All entries in the table below, the ionisation energy, electron affinity and band gap of 19 films with (11-20) faces, are results of calculations with revPBE performed in GPAW. Before these calculations, all structures were relaxed with PBEsol.

| crystal | crystal structure | film | ionisation energy (eV) | electron affinity (eV) | band gap (eV) |
|---|---|---|---|---|---|
| VInC2(11-20) | R3m | 10.2 Å | 3.99 | 3.663 | 0.3 |
| Pb2SeS(11-20) | R-3m | 4.2 Å | 4.68 | 2.978 | 1.7 |
| ZnHgSe2(11-20) | P3m1 | 6.2 Å | 5.57 | 3.924 | 1.6 |
| AlGaSbP(11-20) | R3m | 4.1 Å | 5.32 | 3.610 | 1.7 |
| YCuO2(11-20) | R-3m | 5.3 Å | 3.28 | 1.637 | 1.6 |
| In2AsP(11-20) | P3m1 | 6.3 Å | 5.15 | 3.968 | 1.2 |
| MgZnHgS3(11-20) | P3m1 | 6.0 Å | 5.85 | 3.757 | 2.1 |
| Zn4SeS3(11-20) | P3m1 | 3.8 Å | 6.00 | 2.690 | 3.3 |
| CsRbSnF6(11-20) | P3m1 | 9.3 Å | 7.82 | 2.875 | 4.9 |
| In3Sb2As(11-20) | P3m1 | 9.0 Å | 4.45 | 3.566 | 0.9 |
| InBAsP(11-20) | P3m1 | 7.4 Å | 4.66 | 3.844 | 0.8 |
| BN(11-20) | wurtzite | 5.1 Å | 6.45 | 2.465 | 4.0 |
| Mg2ZnS3(11-20) | P-3m1 | 9.1 Å | 4.90 | 3.736 | 1.2 |
| Al2GaP3(11-20) | P3m1 | 7.7 Å | 5.49 | 4.108 | 1.4 |
| Si2GeSn(11-20) | R3m | 4.1 Å, H-capped | 4.92 | 2.805 | 2.1 |
| CdPbSeS(11-20) | R3m | 8.1 Å | 4.75 | 3.433 | 1.3 |
| Ga2AsP(11-20) | P3m1 | 5.9 Å | 5.28 | 4.315 | 1.0 |
| AlN(11-20) | wurtzite | 4.7 Å | 5.25 | 3.088 | 2.2 |
| CdZnS2(11-20) | P3m1 | 5.9 Å | 6.07 | 3.637 | 2.4 |

On the whole, the ionisation energy is higher in crystals whose band gap is larger, although not in every case. The tendency breaks down for Pb2SeS(11-20) and Ga2AsP(11-20): Pb2SeS(11-20) has the larger band gap of the two (1.7 eV against 1.0 eV), yet its ionisation energy (4.68 eV) is lower than that of Ga2AsP(11-20) (5.28 eV). The 4 crystals that contain indium have a mean band gap of 0.8 eV, the others one of 2.2 eV.